### Crystals with the rock-salt structure that contain sulfur: calculated Poisson's ratio and bulk modulus

The following table gives the Poisson's ratio and bulk modulus for 7 crystals with the rock-salt structure that contain sulfur. These values come from PBEsol calculations carried out in VASP 6.6.1.

```
crystal  Poisson's ratio  bulk modulus (GPa)
SmS                 0.22               67.49
NdS                 0.27               75.10
ScS                 0.28              110.54
LaS                 0.29               90.38
YS                  0.30              103.88
ThS                 0.36              131.96
CoS                 0.38              176.23
```

The Poisson's ratio mostly increases together with the bulk modulus. ScS departs from this trend. Its bulk modulus is higher than that of LaS (110.54 GPa against 90.38 GPa), yet its Poisson's ratio is lower (0.28 against 0.29). In the series ScS 0.28, YS 0.30, LaS 0.29, the Poisson's ratio does not change in one direction down the group.